Volume per atom, formation energy and density of crystals of space group Cmcm

I ran 12 crystals of space group Cmcm through MACE 0.3.16 at the MACE-MPA-0 level. The table gives their volume per atom, formation energy and density. I didn't calculate the mean atomic mass. It's taken from the formula of each crystal.

| crystal | volume per atom (Å³) | formation energy (eV/atom) | density (g/cm³) | mean atomic mass (u) |
|---|---|---|---|---|
| InCd2N | 20.13 | 0.391 | 7.3 | 88.41 |
| AgBi2 | 29.49 | 0.067 | 9.9 | 175.28 |
| LiBi2 | 28.06 | −0.196 | 8.4 | 141.63 |
| YTlGe | 24.76 | −0.374 | 8.2 | 121.97 |
| HfGe | 18.40 | −0.655 | 11.3 | 125.56 |
| CsAuSe | 38.82 | −0.797 | 5.8 | 136.28 |
| CsSnI3 | 47.68 | −1.102 | 4.4 | 126.46 |
| CsYHgSe3 | 32.79 | −1.251 | 5.6 | 109.89 |
| MgBi2O5 | 16.20 | −1.529 | 6.7 | 65.28 |
| NaSbO3 | 11.82 | −1.708 | 5.4 | 38.55 |
| BaSr2O3 | 18.97 | −2.699 | 5.3 | 60.09 |
| TaNbO5 | 19.30 | −2.761 | 4.3 | 50.55 |

The density ranges from 4.3 g/cm³ for TaNbO5 to 11.3 g/cm³ for HfGe. Formation energy and density tend to go together. Where the formation energy is higher, the density is usually higher too. InCd2N and HfGe go against this. InCd2N has the higher formation energy of the two (0.391 eV/atom against −0.655 eV/atom), but its density is lower: 7.3 g/cm³ against 11.3 g/cm³. CsSnI3 does not follow the tendency either, compared with MgBi2O5. Its formation energy is higher, at −1.102 eV/atom against −1.529 eV/atom. Its density is lower, though, at 4.4 g/cm³ against 6.7 g/cm³. Of these crystals, 4 contain oxygen. Their mean density is 5.4 g/cm³, against 7.6 g/cm³ for the rest.